Electron affinity, ionisation energy and energy above the bulk for a set of single layers

We calculated the electron affinity, ionisation energy and energy above the bulk of 10 single layers with PBE+D3(BJ). The calculations used GPAW 26.7.0. The table gives the results.

| crystal | electron affinity (eV) | ionisation energy (eV) | energy above the bulk (J/m²) |
|---|---|---|---|
| LiCuBr2 | 3.1 | 5.5 | 0.28 |
| TeO2 | 3.4 | 6.0 | 0.52 |
| Ga5InTe6 | 3.6 | 5.0 | 0.32 |
| Ge2AsP | 3.8 | 5.4 | 0.49 |
| Ga5InSe6 | 3.9 | 5.8 | 0.30 |
| Ga2In4TeSe5 | 4.3 | 5.5 | 0.31 |
| Hf4Se3S5 | 5.2 | 5.9 | 0.41 |
| PtO2 | 5.3 | 7.0 | 0.46 |
| NiCl2 | 5.4 | 6.5 | 0.23 |
| NiPtO4 | 6.7 | 7.3 | 0.39 |

No clear trend connects the energy above the bulk with the ionisation energy in this set.